Notes on crystals that contain phosphorus: band gap and effective hole mass

Below you find the band gap and effective hole mass for 18 crystals that contain phosphorus. The numbers are calculated values. We used PBEsol in SIESTA 5.4.2. We did not relax the structures with the same method. That step was done with r2SCAN. The mean atomic mass is not a calculated result. It follows from the formula.

```
crystal       structure  band gap (eV)  mean atomic mass (u)  hole mass (mₑ)
Mg2GeSnP4           I-4            1.5                  45.5            0.29
AlGa2As2P            Cm            1.4                  57.9            0.18
Al8As5P3             P2            1.3                  42.7            0.27
Al6As5P              Pm            1.3                  47.3            0.25
Al5As3P2           Imm2            1.2                  42.2            0.39
Al2Ga6AsP7         P3m1            1.2                  47.8            0.31
BaMg2AsP           P4mm            1.1                  58.4            0.51
Al2Ga4As3P3        P3m1            1.1                  54.2            0.23
Ga8As5P3             P2            1.0                  64.1            0.13
AlIn4P5             R3m            1.0                  64.1            0.18
Zn2Si2SbAsP2         P1            0.8                  55.7            0.18
Al6Sb2As3P           Pm            0.7                  55.1            0.23
Al6Sb3As2P           Pm            0.6                  59.0            0.21
Al6Sb5P              Pm            0.6                  66.8            0.19
Al6Sb4AsP            Pm            0.6                  62.9            0.20
Zn2Ge2SbAsP2         P1            0.5                  66.8            0.10
Mg2Ge2Sb3P           C2            0.5                  73.8            0.11
GaB3P4               Cm            0.4                  28.3            0.28
```

Of all crystals here, BaMg2AsP has the largest effective hole mass: 0.51 mₑ. Zn2Ge2SbAsP2 has the smallest effective hole mass: 0.10 mₑ. Crystals with a higher mean atomic mass tend to have a smaller effective hole mass. Take BaMg2AsP and Al6As5P. The mean atomic mass of BaMg2AsP is higher, 58.4 u against 47.3 u. But its effective hole mass is larger, 0.51 mₑ against 0.25 mₑ. A similar mean atomic mass does not mean a similar effective hole mass. AlGa2As2P and BaMg2AsP show this: 57.9 u and 58.4 u for the mean atomic mass, but 0.18 mₑ and 0.51 mₑ for the effective hole mass.